Table of minimum optical phonon frequency, volume per atom and maximum zone-centre phonon frequency without LO shift for crystals of three elements

This table covers 15 crystals of three elements. Their minimum optical phonon frequency, volume per atom and maximum zone-centre phonon frequency without LO shift were calculated with SevenNet-l3i5 using SevenNet. Unlike the other columns, the mean atomic mass requires no calculation beyond the formula.

| crystal | structure | min. optical phonon at Γ (cm⁻¹) | mean atomic mass (u) | volume per atom (Å³) | max. phonon at Γ, no LO shift (cm⁻¹) |
|---|---|---|---|---|---|
| Mg2CuO3 | Immm | 159.92 | 26.7 | 9.65 | 467 |
| Mg5Zn2O7 | I4/mmm | 87.74 | 26.0 | 9.82 | 551 |
| FeNi3Si4 | R3 | 124.33 | 43.0 | 11.28 | 371 |
| Zr4CrN5 | I4/m | -129.49 | 48.7 | 11.72 | 493 |
| ZnCd2F6 | P-3m1 | 35.94 | 44.9 | 12.87 | 367 |
| Ca3MgO4 | P4/mmm | -90.36 | 26.1 | 13.17 | 563 |
| VWGe | I4mm | 120.71 | 102.5 | 14.64 | 223 |
| Al2Cu3Ag3 | R-3m | 48.45 | 71.0 | 14.97 | 241 |
| ZrTi2N | Cmmm | 132.63 | 50.2 | 15.27 | 490 |
| NbAl10W | P312 | 85.64 | 45.5 | 15.76 | 323 |
| ZrSeO | P2_13 | 112.60 | 62.1 | 17.06 | 526 |
| MnAlSn | P4/nmm | 99.04 | 66.9 | 17.10 | 310 |
| InCuAu | Cmcm | 32.87 | 125.1 | 17.53 | 168 |
| Cd4CBr4 | I4/mmm | 23.33 | 86.8 | 22.79 | 382 |
| In6As5P | P3m1 | 28.06 | 91.2 | 29.12 | 311 |

Between Mg2CuO3, at 9.65 Å³, and In6As5P, at 29.12 Å³, lie all other volumes per atom of the table. A larger volume per atom goes, on the whole, with a higher mean atomic mass. Compared with VWGe, ZrSeO has a larger volume per atom, 17.06 Å³ against 14.64 Å³. Even so, its mean atomic mass of 62.1 u is lower than that of VWGe, 102.5 u. Among the 3 crystals that contain magnesium, the volume per atom averages 10.88 Å³. The remaining crystals average 16.68 Å³. Imaginary phonon frequencies appear in the table with a negative sign. If one is present, the structure is not stable in the form shown.